Calculated density and mean nearest-neighbour distance of crystals that contain niobium

Each of the 12 crystals that contain niobium in the table was calculated with r2SCAN using the unnamed plane-wave code, and the columns give their density and mean nearest-neighbour distance.

| crystal | density (g/cm³) | mean nearest-neighbour distance (Å) |
|---|---|---|
| Mg2NbO3 (Immm) | 5.3 | 2.069 |
| K2TaNbO6 (P4mm) | 5.8 | 2.109 |
| Nb4V2C3 (P-3m1) | 7.2 | 2.129 |
| Ta2NbC3 (P-62c) | 11.2 | 2.161 |
| Ta2Nb2C3 (R3m) | 11.2 | 2.195 |
| ZrTa2Nb3N6 (Amm2) | 10.4 | 2.196 |
| HfNbCN (C2) | 10.7 | 2.220 |
| HfNb3N4 (Imm2) | 9.6 | 2.226 |
| NbCu3Se3S (R3m) | 5.2 | 2.366 |
| Nb4VSe8 (P6_3/mmc) | 6.5 | 2.565 |
| NbRu (P4/mmm) | 10.2 | 2.742 |
| NbMo (P2_1/m) | 9.4 | 2.743 |

For these crystals, the density and the mean nearest-neighbour distance appear to be unrelated.